## A comparison of net spin moment per atom and Fermi velocity in crystals that contain titanium

Listed below are the net spin moment per atom and Fermi velocity of 13 crystals that contain titanium, as obtained from calculations at the r2SCAN level with GPAW 26.7.0. The geometries were taken from an earlier relaxation with PBE. The mean atomic mass is determined by the formula of each crystal and is therefore independent of the calculations.

| crystal | structure | net moment per atom (μB) | mean atomic mass (u) | mean Fermi velocity (×10⁵ m/s) |
|---|---|---|---|---|
| TiW | P4/mmm | 0.355 | 115.85 | 5.09 |
| TiCoRuW | P4mm | 0.337 | 97.93 | 3.90 |
| TiTaCoRu | P4mm | 0.436 | 97.20 | 3.53 |
| TiAg3 | Cu3Au type | 0.570 | 92.87 | 3.42 |
| TiCrTe2 | P-3m1 | 1.234 | 88.77 | 2.63 |
| TiNbCoRu | P4mm | 0.446 | 75.19 | 3.58 |
| TiAlCoMo | F-43m | 0.951 | 57.43 | 3.67 |
| TiCu | CsCl type | 0.497 | 55.71 | 3.79 |
| TiCu | P4/mmm | 0.494 | 55.71 | 3.79 |
| TiCo | CsCl type | 0.437 | 53.40 | 4.21 |
| TiFeP | half-Heusler | 0.330 | 44.90 | 3.64 |
| TiCrS2 | P-3m1 | 0.992 | 41.00 | 3.11 |
| TiSi2 | fluorite | 0.238 | 34.68 | 5.15 |

On the whole, a larger net spin moment per atom is accompanied by a lower Fermi velocity. One departure from the trend concerns TiCu (CsCl type) and TiTaCoRu. With 0.497 μB against 0.436 μB, TiCu (CsCl type) has the larger net spin moment per atom, but its Fermi velocity (3.79 ×10⁵ m/s) is higher than that of TiTaCoRu (3.53 ×10⁵ m/s). Of all entries, TiCrTe2 has the largest net spin moment per atom and TiSi2 the smallest net spin moment per atom, at 1.234 μB and 0.238 μB respectively.